## Films that contain germanium compared by electron affinity, ionisation energy and mean nearest-neighbour distance

The table lists the electron affinity, ionisation energy and mean nearest-neighbour distance of 17 films that contain germanium, calculated with PBEsol in the unnamed plane-wave code.

| crystal | crystal structure | film | electron affinity (eV) | ionisation energy (eV) | mean nearest-neighbour distance (Å) |
|---|---|---|---|---|---|
| LiGeBO4(100) | I-4 | 6.8 Å | 3.31 | 5.801 | 1.601 |
| GeSnSeS(11-20) | R3m | 4.0 Å | 3.77 | 4.860 | 2.514 |
| GeTe(001) | P4/nmm | 4.4 Å | 4.01 | 4.373 | 2.756 |
| Si4Ge3SnC2(010) | Cm | 3.6 Å | 4.03 | 4.891 | 1.990 |
| Ti2Ni2SiGe(110) | – | 8 Å, Si at the surface | 4.04 | 4.092 | 2.342 |
| Ge3SnTe2Se2(010) | Cm | 10.3 Å | 4.15 | 4.646 | 2.634 |
| SiGeN2O(100) | P2_1 | 4.8 Å | 4.18 | 6.929 | 1.657 |
| Ti2Pt2SiGe(11-20) | R3m | 10.4 Å | 4.18 | 4.314 | 2.480 |
| GeBi2Te2Se2(10-11) | R-3m | 3.6 Å | 4.19 | 4.488 | 2.764 |
| Sc2GeTe3Se(010) | Imm2 | 5.8 Å | 4.27 | 4.680 | 2.693 |
| HgGeS(11-20) | – | 9 Å, Ge at the surface | 4.37 | 4.880 | 2.485 |
| Al2SiGeO7(010) | Cm | 7.8 Å | 4.52 | 7.412 | 1.721 |
| MgAg2GeTe4(100) | I-42m | 9.5 Å | 4.80 | 5.199 | 2.622 |
| ZnBeGeSnP4(100) | I-4 | 13.5 Å | 4.85 | 5.014 | 2.252 |
| ZnGeO3(100) | Pnma | 10.1 Å | 5.18 | 6.726 | 1.878 |
| Al2Ga2GeO8(001) | C2/m | 22.9 Å | 5.25 | 6.759 | 1.831 |
| SiGeO4(110) | I4_1md | 4.3 Å | 5.47 | 8.684 | 1.742 |

Of all entries, GeBi2Te2Se2(10-11) has the largest mean nearest-neighbour distance, at 2.764 Å, while LiGeBO4(100) has the smallest, at 1.601 Å. Where the mean nearest-neighbour distance is larger, the ionisation energy tends to be lower.

The trend fails for Sc2GeTe3Se(010) against Ti2Ni2SiGe(110). With the larger mean nearest-neighbour distance (2.693 Å against 2.342 Å), Sc2GeTe3Se(010) has the higher ionisation energy (4.680 eV against 4.092 eV). Ge3SnTe2Se2(010) is another exception: its mean nearest-neighbour distance is larger than that of Ti2Pt2SiGe(11-20) (2.634 Å against 2.480 Å), yet its ionisation energy of 4.646 eV is higher than the 4.314 eV of Ti2Pt2SiGe(11-20).